**Titanium vacancies: density of states near the Fermi level and defect formation energy**

The table below lists the density of states near the Fermi level and defect formation energy of 10 titanium vacancies. All values were calculated with r2SCAN in VASP.

| crystal | crystal structure | defect | DOS within 0.4 eV of the Fermi level (states/eV per atom) | defect formation energy (eV) |
|---|---|---|---|---|
| Hf3Ti3C2N4 | Cm | Ti vacancy (next to 3 C and 3 N), cell of 35 atoms | 0.24 | 4.8 |
| Ti3WC2 | Ima2 | Ti vacancy (site 2 of 2), cell of 23 atoms | 0.54 | 4.0 |
| Ti6CN5 | C2/m | Ti vacancy (next to 6 N), cell of 23 atoms | 0.30 | 3.6 |
| Ti10Si3Ge3 | P-62m | Ti vacancy (5-fold site), cell of 31 atoms | 0.66 | 3.3 |
| Ti5Ni4P4 | I4/m | Ti vacancy (11-fold site), cell of 25 atoms | 0.67 | 3.2 |
| TiW | P2_1/m | Ti vacancy, cell of 31 atoms | 1.14 | 3.0 |
| Zr2HfTi3N6 | Cm | Ti vacancy (site 1 of 3), cell of 35 atoms | 0.33 | 2.6 |
| Zr2TiN3 | P2/m | Ti vacancy, cell of 23 atoms | 0.31 | 2.5 |
| Zr2HfTi2N5 | C2/m | Ti vacancy, cell of 29 atoms | 0.25 | 2.2 |
| TiNbSi4 | Amm2 | Ti vacancy, cell of 29 atoms | 0.29 | 2.2 |

Sorting the crystals by density of states near the Fermi level does not bring any order into the defect formation energy. In this table, the two properties are not clearly related. It helps to compare groups. Among the 3 crystals that contain carbon, the defect formation energy averages 4.1 eV, whereas the remaining crystals average 2.7 eV.

The defect energies below assume that atoms are exchanged with the pure elements. The defects themselves are neutral.